We run VASP 6.6.1 with PBEsol on 10 crystals of space group C2 and report their calculated mean nearest-neighbour distance, density and band gap in the table.

```
crystal,mean nearest-neighbour distance (Å),density (g/cm³),band gap (eV)
WC3O8,1.44,5.19,0.00
ZrSiGe2O8,1.71,3.21,4.42
Zr2HfSi2PbO12,1.77,3.64,2.40
V2CuBiO7,1.79,5.53,0.42
ZnGa2Se2S2,2.33,4.61,1.75
Ga2Ag2Se3S,2.39,5.56,0.46
Ni4WMo3Se16,2.39,7.42,0.00
Cd2Cu3AgSn2Se8,2.46,5.82,0.00
Mg2Hg2GePb3As8,2.58,6.41,0.00
Na5LiBr2Cl4,2.73,2.61,4.50
```

The table places Ni4WMo3Se16 at the top in density, with 7.42 g/cm³, and Na5LiBr2Cl4 at the bottom, with 2.61 g/cm³. Crystals with a larger band gap mostly have a lower density. Ga2Ag2Se3S and WC3O8 run against this tendency: Ga2Ag2Se3S has the larger band gap of the two (0.46 eV against 0.00 eV), yet its density, 5.56 g/cm³, is higher than that of WC3O8, 5.19 g/cm³. Averaged over the 4 crystals that contain selenium, the density comes to 5.85 g/cm³, against 4.43 g/cm³ for the rest.

These results leave open whether all of the crystals can be made. Several exist only on paper.